## Lattice parameter a and minimum direct gap across crystals with the half-Heusler structure

This table holds calculated values of the lattice parameter a and minimum direct gap for 14 crystals with the half-Heusler structure. The calculations were done in GPAW 26.7.0 at the rSCAN level. The mean atomic mass is simply worked out from the formula, so it is not a result of the calculations.

```json
[
  {"crystal": "TiPtSi", "a (Å)": 5.8702, "mean atomic mass (u)": 90.34, "minimum direct gap (eV)": 2.05},
  {"crystal": "TiNiSi", "a (Å)": 5.5381, "mean atomic mass (u)": 44.88, "minimum direct gap (eV)": 1.55},
  {"crystal": "HfNiGe", "a (Å)": 5.8135, "mean atomic mass (u)": 103.27, "minimum direct gap (eV)": 1.53},
  {"crystal": "NbFeBi", "a (Å)": 6.0438, "mean atomic mass (u)": 119.24, "minimum direct gap (eV)": 1.49},
  {"crystal": "ScAuSn", "a (Å)": 6.4685, "mean atomic mass (u)": 120.21, "minimum direct gap (eV)": 1.40},
  {"crystal": "ScNiSb", "a (Å)": 6.0709, "mean atomic mass (u)": 75.14, "minimum direct gap (eV)": 1.38},
  {"crystal": "NbFeSb", "a (Å)": 5.9190, "mean atomic mass (u)": 90.17, "minimum direct gap (eV)": 1.38},
  {"crystal": "ScPdSb", "a (Å)": 6.3424, "mean atomic mass (u)": 91.05, "minimum direct gap (eV)": 1.25},
  {"crystal": "VFeP", "a (Å)": 5.3122, "mean atomic mass (u)": 45.92, "minimum direct gap (eV)": 1.23},
  {"crystal": "VFeSb", "a (Å)": 5.7519, "mean atomic mass (u)": 76.18, "minimum direct gap (eV)": 1.21},
  {"crystal": "VFeBi", "a (Å)": 5.8940, "mean atomic mass (u)": 105.26, "minimum direct gap (eV)": 1.21},
  {"crystal": "ScNiBi", "a (Å)": 6.2076, "mean atomic mass (u)": 104.21, "minimum direct gap (eV)": 1.17},
  {"crystal": "ScPtSb", "a (Å)": 6.3534, "mean atomic mass (u)": 120.60, "minimum direct gap (eV)": 1.12},
  {"crystal": "YNiBi", "a (Å)": 6.4454, "mean atomic mass (u)": 118.86, "minimum direct gap (eV)": 0.98}
]
```

The largest lattice parameter a in the table belongs to ScAuSn (6.4685 Å). The smallest lattice parameter a belongs to VFeP (5.3122 Å). There is a general tendency for the lattice parameter a to be larger in crystals whose mean atomic mass is higher.

Not every pair follows this. Although HfNiGe has a higher mean atomic mass than ScNiSb (103.27 u against 75.14 u), its lattice parameter a is smaller (5.8135 Å against 6.0709 Å). For ScNiSb 6.0709 Å, ScPdSb 6.3424 Å, ScPtSb 6.3534 Å, which differ only in one element from the same group, the lattice parameter a increases from each crystal to the next. The 5 crystals that contain scandium have a mean lattice parameter a of 6.2886 Å, while the others have a mean of 5.8431 Å.